Listed here are the transverse speed of sound, Poisson's ratio and shear modulus of 14 crystals of three elements. All values were obtained from PET-OMat-S calculations run in UPET.

| crystal | transverse speed of sound (km/s) | Poisson's ratio | shear modulus (GPa) |
|---|---|---|---|
| GaIn3P4 (P-43m) | 2.74 | 0.2726 | 34 |
| ZrVN2 (Imm2) | 4.79 | 0.2385 | 153 |
| Zr2Ti3N5 (C2/m) | 4.67 | 0.2726 | 133 |
| HfVO4 (Pmc2_1) | 2.35 | 0.3598 | 24 |
| InFe3O6 (R3) | 3.51 | 0.3227 | 69 |
| HfVO4 (P2_1/c) | 3.76 | 0.2955 | 100 |
| TaRuO4 (Cmmm) | 2.98 | 0.3452 | 74 |
| YIn2N3 (P-3m1) | 3.39 | 0.2756 | 85 |
| ZnBeS2 (P-4m2) | 3.69 | 0.2607 | 45 |
| Mo2SiGe3 (Pm) | 3.51 | 0.2421 | 96 |
| Mg3Ag2S4 (P-43m) | 2.08 | 0.3668 | 15 |
| HfNb4N5 (C2/m) | 3.58 | 0.3099 | 117 |
| Ni5PdSn2 (Pmm2) | 2.29 | 0.3556 | 51 |
| ZrTi3Si4 (Cmc2_1) | 4.42 | 0.2400 | 89 |

The highest Poisson's ratio in the table is found for Mg3Ag2S4 (0.3668), and the lowest Poisson's ratio for ZrVN2 (0.2385). A higher Poisson's ratio mostly goes together with a lower transverse speed of sound in this table. An exception is found for InFe3O6 and GaIn3P4: InFe3O6 has the higher Poisson's ratio of the two (0.3227 against 0.2726), yet its transverse speed of sound is higher (3.51 km/s against 2.74 km/s).